Crystals of 5 elements: calculated band gaps

The table lists the band gaps of 12 crystals of 5 elements, as calculated at the r2SCAN+D3(BJ) level with VASP 6.6.1. Structural relaxation had been performed with PBEsol before the calculations reported here. Unlike the other quantities, the mean atomic mass follows from the composition alone and was not obtained from the calculations.

| crystal | structure | band gap (eV) | mean atomic mass (u) |
|---|---|---|---|
| Al2In2Bi2AsP | Cmm2 | 0.0 | 101 |
| ZnHg5BiAsP2 | Amm2 | 0.0 | 141 |
| Al2In4Sb4PN | P-4m2 | 0.0 | 87 |
| ZnSn5BiAsP2 | Amm2 | 0.0 | 100 |
| In2Sn2IBrO6 | Fmmm | 0.0 | 64 |
| Al3Ga3Sb2As2P2 | Pm | 0.4 | 62 |
| Al3Ga3Sb2As2P2 | Pc | 0.5 | 62 |
| Ga2Cd2BiSbS8 | C2 | 1.1 | 68 |
| AlGaIn2As2P2 | C2 | 1.4 | 67 |
| Cs2Ag4IBrCl4 | Pm | 2.6 | 87 |
| Cs4NaLiGa2Cl12 | R3m | 3.8 | 56 |
| CaH2CClO3 | C2/m | 4.0 | 17 |

When the crystals are divided according to whether they contain chlorine, mean band gaps of 3.5 eV (for the 3 that do) and 0.4 eV (for the others) are found. A tendency is observed for the mean atomic mass to be lower where the band gap is larger. Not every pair fits. For Cs2Ag4IBrCl4 the band gap is 2.6 eV and the mean atomic mass is 87 u. For Al3Ga3Sb2As2P2 (Pm) they are 0.4 eV and 62 u. The mean atomic mass of Cs2Ag4IBrCl4 is higher, although its band gap is larger. A further exception is observed for Ga2Cd2BiSbS8 and In2Sn2IBrO6: the band gap of Ga2Cd2BiSbS8 is larger (1.1 eV against 0.0 eV), but its mean atomic mass is higher than that of In2Sn2IBrO6 (68 u against 64 u).